# Computed density of states near the Fermi level, defect formation energy and maximum shift of a host atom for point defects in crystals that contain niobium

The density of states near the Fermi level, defect formation energy and maximum shift of a host atom of 6 point defects in crystals that contain niobium are listed in the table below. All values were calculated at the r2SCAN+D3(BJ)-ATM level with the unnamed code.

```json
[
  {"crystal": "Ta2Nb3N5", "crystal structure": "P-6m2", "defect": "N vacancy (site 3 of 3), cell of 39 atoms", "DOS within 0.4 eV of the Fermi level (states/eV per atom)": 0.2, "defect formation energy (eV)": 5.03, "max. shift of a host atom (Å)": 0.02},
  {"crystal": "NbMoSe2S2", "crystal structure": "P3m1", "defect": "S vacancy (next to 3 Mo), cell of 23 atoms", "DOS within 0.4 eV of the Fermi level (states/eV per atom)": 0.4, "defect formation energy (eV)": 3.64, "max. shift of a host atom (Å)": 0.08},
  {"crystal": "NbN", "crystal structure": "NiAs type", "defect": "N vacancy, cell of 35 atoms", "DOS within 0.4 eV of the Fermi level (states/eV per atom)": 0.2, "defect formation energy (eV)": 3.31, "max. shift of a host atom (Å)": 0.03},
  {"crystal": "Nb15In", "crystal structure": "Pm-3m", "defect": "In-on-Nb antisite (site 3 of 4), cell of 32 atoms", "DOS within 0.4 eV of the Fermi level (states/eV per atom)": 1.0, "defect formation energy (eV)": 0.41, "max. shift of a host atom (Å)": 0.08},
  {"crystal": "NbVN2", "crystal structure": "P-6", "defect": "Nb-on-V antisite (site 2 of 3), cell of 36 atoms", "DOS within 0.4 eV of the Fermi level (states/eV per atom)": 0.1, "defect formation energy (eV)": 0.06, "max. shift of a host atom (Å)": 0.04},
  {"crystal": "NbSnS4", "crystal structure": "P2/m", "defect": "Sn interstitial, cell of 25 atoms", "DOS within 0.4 eV of the Fermi level (states/eV per atom)": 0.3, "defect formation energy (eV)": 0.02, "max. shift of a host atom (Å)": 0.54}
]
```

A higher defect formation energy is generally accompanied by a smaller maximum shift of a host atom, although the trend is not strict. A deviation is observed for the S vacancy in NbMoSe2S2 compared with the Nb-on-V antisite in NbVN2. Its defect formation energy is higher (3.64 eV against 0.06 eV), but its maximum shift of a host atom (0.08 Å) is larger than that of the Nb-on-V antisite in NbVN2 (0.04 Å). The maximum shift of a host atom ranges from 0.02 Å for the N vacancy in Ta2Nb3N5 to 0.54 Å for the Sn interstitial in NbSnS4. For the 3 crystals that contain nitrogen, the maximum shift of a host atom averages 0.03 Å, against 0.23 Å for all other entries. Neutral defects are assumed throughout, and the pure elements serve as the reservoir with which atoms are exchanged.